With r2SCAN in VASP, the mean nearest-neighbour distance, surface energy and work function were calculated for 15 films with (0001) faces. The table collects the results.

```json
[
  {"crystal": "La(0001)", "crystal structure": "hcp", "film": "8.9 Å", "mean nearest-neighbour distance (Å)": 3.712, "surface energy (J/m²)": 0.8, "work function (eV)": 3.1},
  {"crystal": "BaPb3(0001)", "crystal structure": "R-3m", "film": "14.3 Å", "mean nearest-neighbour distance (Å)": 3.370, "surface energy (J/m²)": 0.4, "work function (eV)": 3.2},
  {"crystal": "Bi(0001)", "crystal structure": "R-3m", "film": "7.8 Å", "mean nearest-neighbour distance (Å)": 3.074, "surface energy (J/m²)": 0.2, "work function (eV)": 4.2},
  {"crystal": "AgAu2(0001)", "crystal structure": "CdI2 type", "film": "21.1 Å", "mean nearest-neighbour distance (Å)": 2.893, "surface energy (J/m²)": 0.7, "work function (eV)": 5.0},
  {"crystal": "Ti(0001)", "crystal structure": "hcp", "film": "20.9 Å", "mean nearest-neighbour distance (Å)": 2.810, "surface energy (J/m²)": 2.2, "work function (eV)": 4.5},
  {"crystal": "Ti3Sn(0001)", "crystal structure": "P6_3/mmc", "film": "4.7 Å", "mean nearest-neighbour distance (Å)": 2.767, "surface energy (J/m²)": 1.6, "work function (eV)": 4.3},
  {"crystal": "LiZn3(0001)", "crystal structure": "P6_3/mmc", "film": "6.4 Å", "mean nearest-neighbour distance (Å)": 2.703, "surface energy (J/m²)": 0.9, "work function (eV)": 4.3},
  {"crystal": "Te(0001)", "crystal structure": "P3_121", "film": "8.0 Å", "mean nearest-neighbour distance (Å)": 2.673, "surface energy (J/m²)": 0.6, "work function (eV)": 4.7},
  {"crystal": "Ga(0001)", "crystal structure": "R-3m", "film": "12.3 Å", "mean nearest-neighbour distance (Å)": 2.617, "surface energy (J/m²)": 0.9, "work function (eV)": 4.6},
  {"crystal": "Cu3Sn(0001)", "crystal structure": "P6_3/mmc", "film": "4.2 Å", "mean nearest-neighbour distance (Å)": 2.587, "surface energy (J/m²)": 1.0, "work function (eV)": 4.4},
  {"crystal": "Ru(0001)", "crystal structure": "hcp", "film": "6.4 Å", "mean nearest-neighbour distance (Å)": 2.579, "surface energy (J/m²)": 2.7, "work function (eV)": 5.0},
  {"crystal": "MoSi2(0001)", "crystal structure": "P6_222", "film": "4.4 Å", "mean nearest-neighbour distance (Å)": 2.498, "surface energy (J/m²)": 2.2, "work function (eV)": 4.2},
  {"crystal": "TiNi3(0001)", "crystal structure": "P6_3/mmc", "film": "18.5 Å", "mean nearest-neighbour distance (Å)": 2.467, "surface energy (J/m²)": 2.3, "work function (eV)": 5.1},
  {"crystal": "CrSi2(0001)", "crystal structure": "P6_222", "film": "8.4 Å", "mean nearest-neighbour distance (Å)": 2.384, "surface energy (J/m²)": 2.0, "work function (eV)": 4.2},
  {"crystal": "Ti3N2(0001)", "crystal structure": "R-3c", "film": "7.2 Å", "mean nearest-neighbour distance (Å)": 1.982, "surface energy (J/m²)": 3.1, "work function (eV)": 4.7}
]
```

- As a tendency, mean nearest-neighbour distance drops as surface energy grows. Entries with a higher surface energy generally show a smaller mean nearest-neighbour distance.
- Not every pair follows this. Ti(0001) has a higher surface energy than Ga(0001), 2.2 J/m² against 0.9 J/m², yet its mean nearest-neighbour distance is larger: 2.810 Å against 2.617 Å.
- At the top end of the mean nearest-neighbour distance range stands La(0001) with 3.712 Å. The bottom end is Ti3N2(0001) with 1.982 Å.